For 11 films that contain oxygen, the band gap, electron affinity, surface energy and mean nearest-neighbour distance were computed at the r2SCAN level with the unnamed code. The results are collected in the table.

```
crystal         crystal structure    film  band gap (eV)  electron affinity (eV)  surface energy (J/m²)  mean nearest-neighbour distance (Å)
LaOF(0001)                   R-3m   6.7 Å            4.7                   1.112                    0.9                                 2.43
LaYO3(001)                   C2/m  11.4 Å            4.0                   1.221                    0.8                                 2.28
Pb3O4(100)                   Pbam  10.2 Å            1.7                   4.637                    0.3                                 2.22
CdSnO3(11-20)                 R3c   8.3 Å            1.2                   5.495                    1.3                                 2.05
NaTaO3(11-20)                 R3c   5.5 Å            4.4                   1.705                    1.0                                 1.97
SnO2(0001)                 P3_221  12.5 Å            2.1                   5.475                    0.4                                 1.95
ZrGeO4(010)                  Cmmm  16.7 Å            1.6                   5.871                    1.3                                 1.93
TaGaO4(001)                  P2/c   7.4 Å            3.5                   3.619                    1.6                                 1.89
ScAl2InO6(001)             P2_1/c   5.1 Å            2.9                   3.697                    1.1                                 1.85
GaCuO2(100)                Pna2_1   8.0 Å            0.6                   4.680                    0.9                                 1.84
SiGeN2O(100)                 P2_1  14.3 Å            3.6                   3.381                    1.8                                 1.68
```

The band gap ranges from 0.6 eV for GaCuO2(100) to 4.7 eV for LaOF(0001). Crystals with a larger band gap tend to have a smaller electron affinity. Against this trend, the electron affinity of ZrGeO4(010) (5.871 eV) is larger than that of GaCuO2(100) (4.680 eV), even though the band gap of ZrGeO4(010) (1.6 eV) is larger than that of GaCuO2(100) (0.6 eV).